Band gap, electron affinity and ionisation energy for films with (001) faces that contain oxygen

We calculated the band gap, electron affinity and ionisation energy of 11 films with (001) faces that contain oxygen with LDA, using GPAW 26.7.0. The values are collected below. The geometries used here were relaxed with PBE in a separate step.

```
crystal       crystal structure    film  band gap (eV)  electron affinity (eV)  ionisation energy (eV)
MgTi2O5(001)               Cmcm  10.1 Å           1.99                   4.501                   6.490
SnO2(001)                rutile   6.5 Å           0.45                   6.515                   6.965
MgGeO3(001)                C2/c  10.3 Å           2.08                   4.891                   6.971
Li2SO4(001)              P2_1/c   8.0 Å           5.68                   1.585                   7.261
Si2SnO6(001)               C2/c  10.2 Å           1.18                   6.213                   7.390
YNbO4(001)                 P2/c   8.0 Å           3.29                   4.202                   7.495
HfO2(001)                P2_1/c  10.6 Å           3.98                   3.571                   7.550
GeO2(001)                  Pa-3   4.8 Å           1.04                   6.698                   7.737
MgTa2O6(001)           P4_2/mnm  18.5 Å           2.66                   5.167                   7.825
ZnWO4(001)                 P2/c  10.0 Å           3.11                   4.966                   8.074
SiO2(001)              P4_12_12  10.6 Å           3.56                   4.822                   8.385
```

At the two ends of the band gap range are Li2SO4(001), with 5.68 eV, and SnO2(001), with 0.45 eV. The band gap and the electron affinity tend to move in opposite directions: where the band gap is larger, the electron affinity is usually smaller. Compare ZnWO4(001) and MgTi2O5(001): the band gap of ZnWO4(001) is larger (3.11 eV against 1.99 eV), while its electron affinity of 4.966 eV is larger than the 4.501 eV of MgTi2O5(001).